### Comparing volume per atom, density and lattice parameter c among crystals of space group R3c that contain oxygen

Below, 19 crystals of space group R3c that contain oxygen are compared by their volume per atom, density and lattice parameter c, each calculated with MACE-MPA-0 as implemented in MACE.

| crystal | volume per atom (Å³) | density (g/cm³) | c (Å) |
|---|---|---|---|
| TiIrO3 | 10.61 | 9.015 | 15.6634 |
| ScBiO3 | 14.25 | 7.037 | 14.7183 |
| TiRuO3 | 10.44 | 6.265 | 14.6893 |
| FeSbO3 | 13.85 | 5.408 | 14.6468 |
| NiSbO3 | 12.12 | 6.259 | 14.4851 |
| NaBiO3 | 13.81 | 6.732 | 14.4472 |
| ScTiO3 | 11.23 | 4.164 | 14.2848 |
| BiFeO3 | 13.13 | 7.911 | 14.2425 |
| InFeO3 | 11.86 | 6.125 | 14.2376 |
| TiVO3 | 10.89 | 4.478 | 14.1791 |
| LaScO3 | 13.63 | 5.650 | 14.1485 |
| TiZnO3 | 10.66 | 5.022 | 13.9384 |
| GaFeO3 | 10.38 | 5.553 | 13.7977 |
| SrTiO3 | 12.37 | 4.927 | 13.7162 |
| DyGaO3 | 11.69 | 7.962 | 13.6674 |
| AlBiO3 | 11.62 | 8.118 | 13.5981 |
| AlFeO3 | 9.66 | 4.499 | 13.4344 |
| LuAlO3 | 10.24 | 8.104 | 12.9607 |
| ZnSiO3 | 8.73 | 5.381 | 12.5365 |

We find no consistent pattern linking the density to the lattice parameter c in this table. On average, the density comes to 7.450 g/cm³ for the 4 crystals that contain bismuth and to 5.921 g/cm³ for the others.